Using SevenNet-l3i5+D3(BJ) as implemented in SevenNet 0.13.0, we computed the Young's modulus and elastic constant C13 of 15 crystals of space group P3m1, and the table shows them side by side.

```
crystal,Young's modulus (GPa),C13 (GPa)
GaAlP2,105.4,49.28
GaAlN2,263.9,97.67
SnSeS,42.9,13.78
GaAlAs2,73.1,39.62
LaAgTeO,28.5,36.34
GaIn5Se5S,32.0,12.19
AlIn2N3,155.0,82.25
Ga4TeSe3,30.4,13.75
TiSnSe2S2,47.7,18.24
HfSnSe3S,48.4,16.25
ZnPb2I6,10.5,8.55
MgZnSe2,41.2,38.16
Al4Se3S,36.9,10.64
Zn2Cd5HgSe8,35.2,38.99
GeSeS,51.4,15.93
```

As a rule, though not without exceptions, the elastic constant C13 is higher where the Young's modulus is higher. The rule does not hold for every pair. GeSeS has a higher Young's modulus than Zn2Cd5HgSe8 (51.4 GPa against 35.2 GPa), yet a lower elastic constant C13 (15.93 GPa against 38.99 GPa). Across the table, Young's moduli run from 10.5 GPa for ZnPb2I6 to 263.9 GPa for GaAlN2. Among the 5 crystals that contain aluminium, the mean Young's modulus is 126.9 GPa, compared with 36.8 GPa among the others. Replacing one element, step by step, by the one below it in the same group lowers the Young's modulus throughout: GaAlN2 263.9 GPa, GaAlP2 105.4 GPa, GaAlAs2 73.1 GPa.